**Results for crystals that contain oxygen: density and mean nearest-neighbour distance**

For 10 crystals that contain oxygen, the density and mean nearest-neighbour distance were calculated with MACE-MPA-0 using MACE, and the results are collected in the table below.

```
crystal     structure  density (g/cm³)  mean nearest-neighbour distance (Å)
KSrZrNbO6    P4_2/mmc             4.79                                 2.21
Ba2TaAsO6      P4/mmm             7.10                                 2.19
ScSb5O12         R-3m             5.67                                 2.02
CdCuGeO4       Pmc2_1             6.43                                 2.01
MgZn3O4            Pc             4.78                                 1.99
La2Ti2O7       Cmc2_1             5.64                                 1.98
ScAlO3            R32             3.86                                 1.97
ZnAl2GeO6       P-6m2             4.36                                 1.87
ScInSiSnO7         P1             4.69                                 1.84
Ti3SnO8          P3m1             2.07                                 1.83
```

At 7.10 g/cm³, the density of Ba2TaAsO6 is the highest in the set. At the other end, Ti3SnO8 has a density of 2.07 g/cm³. On the whole, the density tends to rise with the mean nearest-neighbour distance. For KSrZrNbO6 and CdCuGeO4 the pattern is reversed: KSrZrNbO6 has the larger mean nearest-neighbour distance (2.21 Å vs 2.01 Å) but the lower density (4.79 g/cm³ vs 6.43 g/cm³). For ScInSiSnO7, the mean nearest-neighbour distance is 1.84 Å and the density 4.69 g/cm³. For Ti3SnO8, the figures are 1.83 Å and 2.07 g/cm³, so a similar mean nearest-neighbour distance comes with a clearly different density.